Effective electron mass, band gap and effective hole mass for a set of crystals that contain nitrogen

For 6 crystals that contain nitrogen, the effective electron mass, band gap and effective hole mass were calculated with LDA using CP2K. The values are given below. Prior to these calculations, the geometries were relaxed using another method, PBE+D3(BJ). Unlike the other columns, the mean atomic mass is taken from the formula rather than from the calculations.

```
crystal,structure,electron mass (mₑ),mean atomic mass (u),band gap (eV),hole mass (mₑ)
B4PN3,Pmm2,0.3,15,0.492,0.4
ScB7N8,Amm2,1.2,15,1.377,4.9
AlBN2,R3,0.5,16,1.975,1.4
ScBN2,R3,0.4,21,0.542,1.6
AsPN2Cl4,Cm,3.0,34,2.647,2.8
ZrBrN,R-3m,0.9,62,1.335,0.8
```

Of all entries, AsPN2Cl4 has the largest effective electron mass, at 3.0 mₑ, while B4PN3 has the smallest effective electron mass, at 0.3 mₑ. On the whole, effective electron mass increases along with band gap: where the band gap is larger, the effective electron mass is usually larger too. An exception is found for AlBN2 and ScB7N8: AlBN2 has the larger band gap of the two (1.975 eV against 1.377 eV), yet its effective electron mass is smaller (0.5 mₑ against 1.2 mₑ).